**Calculated effective electron mass and minimum direct gap for crystals that contain sulfur**

For 8 crystals that contain sulfur we computed the effective electron mass and minimum direct gap with SCAN in VASP, and the results are collected in the table.

```
crystal       structure  electron mass (mₑ)  minimum direct gap (eV)
BaNa2SiS4         I-42m                 0.5                      3.4
SiS2             P3_221                 0.6                      3.0
SiGeSn2Se4S4         C2                 0.4                      2.2
Mg2BeCd2HgS6         Pm                 0.2                      2.0
RbBiS2             R-3m                 0.3                      1.9
PbS            P6_3/mmc                 0.3                      1.6
AgGaS2            I-42d                 0.2                      1.4
TiGeSn2Se4S4         C2                 0.9                      1.3
```

We looked for a trend between the minimum direct gap and the effective electron mass here and found none worth stating.